The mean nearest-neighbour distance and band gap below are computed values. We got them with PBEsol in CP2K 2026.2, for 8 crystals of space group C2. One thing about PBEsol: its band gaps are usually smaller than the measured ones.

| crystal | mean nearest-neighbour distance (Å) | band gap (eV) |
|---|---|---|
| Si3GeO8 | 1.64 | 4.501 |
| LuScTi2O7 | 1.88 | 3.646 |
| Y2TaNbO8 | 1.96 | 3.568 |
| Cs2BiSbO4 | 2.31 | 2.058 |
| AlGa3In6P10 | 2.47 | 0.852 |
| V2Si3Ge | 2.49 | 0.000 |
| Ga2In3As5 | 2.53 | 0.000 |
| Ga2In3Sb5 | 2.73 | 0.000 |

Now compare the mean nearest-neighbour distance with the band gap. A larger mean nearest-neighbour distance mostly comes with a smaller band gap. Mean band gap: 3.443 eV for the 4 crystals that contain oxygen, 0.213 eV for the others.